Films that contain tin and their ionisation energy and minimum direct gap

I ran 6 films that contain tin through VASP at the rSCAN level. The table gives their ionisation energy and minimum direct gap. All crystal structures come from an earlier relaxation with r2SCAN.

```
crystal          crystal structure              film  ionisation energy (eV)  minimum direct gap (eV)
Si3Sn(010)                    Fmm2  19.3 Å, H-capped                     4.5                      0.7
SnPb4Te5(11-20)               R-3m             9.1 Å                     4.9                      1.1
ZrSnS4(110)                   Imma            10.3 Å                     6.5                      1.4
SrSnS2(010)                 P2_1/c            17.5 Å                     4.1                      1.9
Rb2SnBr6(111)                Fm-3m             6.1 Å                     6.7                      2.1
HfSnO4(100)                   Cmmm             6.7 Å                     8.1                      2.3
```

- For minimum direct gap, HfSnO4(100) is at the top with 2.3 eV. Si3Sn(010) is at the bottom with 0.7 eV.
- If you sort by ionisation energy, the minimum direct gap mostly rises along with it. A higher ionisation energy tends to mean a larger minimum direct gap.
- It doesn't hold for every pair. SnPb4Te5(11-20) has an ionisation energy of 4.9 eV and SrSnS2(010) one of 4.1 eV. Still, the minimum direct gap of SnPb4Te5(11-20) (1.1 eV) is smaller than that of SrSnS2(010) (1.9 eV).